Densities of states near the Fermi level of crystals that contain rhenium

We calculated the densities of states near the Fermi level of 12 crystals that contain rhenium with PBEsol, using GPAW, and collected the results in the table. The formula alone determines the mean atomic mass, so that column is not a result of the calculations.

| crystal | mean atomic mass (u) | DOS within 0.2 eV of the Fermi level (states/eV per atom) |
|---|---|---|
| Ir3Ru4Re (P3m1) | 145.9 | 0.757 |
| BaReO3 (P6_3mc) | 74.3 | 0.472 |
| ReSb4 (P-1) | 134.7 | 0.358 |
| ReW3 (Pm-3n) | 184.4 | 0.845 |
| Re7W (Pmmm) | 185.9 | 0.809 |
| Fe3Re (P6_3/mmc) | 88.4 | 0.994 |
| Re2W (P-3m1) | 185.4 | 0.878 |
| NbReW2 (P4mm) | 161.7 | 0.500 |
| Re5Mo3 (P4/mmm) | 152.4 | 0.879 |
| Ca2TiReO6 (Fm-3m) | 41.0 | 0.404 |
| Mn2ReSnC (P4/mmm) | 85.4 | 0.569 |
| Mg4GaRe (F-43m) | 58.9 | 0.938 |

There is no clear tendency between density of states near the Fermi level and mean atomic mass among these crystals. The density of states near the Fermi level ranges from 0.358 states/eV per atom for ReSb4 up to 0.994 states/eV per atom for Fe3Re.